Listed below are 19 crystals of space group I4/mmm. Their mean nearest-neighbour distance and density were calculated in the chgnet package with CHGNet 0.3.0.

```
crystal	mean nearest-neighbour distance (Å)	density (g/cm³)
BaMnSb2	3.0635	5.920
Hf2Pd	2.8664	13.069
TaSi2	2.6533	8.916
Ru	2.6487	11.841
ThRu2Ge2	2.6297	10.419
Th2SbN2	2.6031	8.999
BaCu2S2	2.5815	5.622
FeCo2Pd	2.5805	9.424
NdRh2Si2	2.5760	7.848
Cu2Pd	2.5394	9.898
ScNi2Si2	2.4032	5.227
Ce2ZrO6	2.3034	6.726
BaSrCa2Ti4O12	2.1106	4.677
Nb2O5	1.9358	3.218
Ta2O5	1.9238	5.463
LaNi2B2C	1.8989	6.812
V2O5	1.8063	2.710
SrC2	1.7750	3.210
MgC2	1.5701	2.173
```

Of all entries, BaMnSb2 has the largest mean nearest-neighbour distance and MgC2 the smallest mean nearest-neighbour distance, with 3.0635 Å and 1.5701 Å. On the whole, the larger the mean nearest-neighbour distance, the higher the density. For BaMnSb2 the mean nearest-neighbour distance is larger than for Cu2Pd (3.0635 Å, 2.5394 Å), but the density is lower (5.920 g/cm³, 9.898 g/cm³). For ThRu2Ge2 and BaCu2S2, mean nearest-neighbour distance is nearly equal at 2.6297 Å and 2.5815 Å, yet density is 10.419 g/cm³ and 5.622 g/cm³.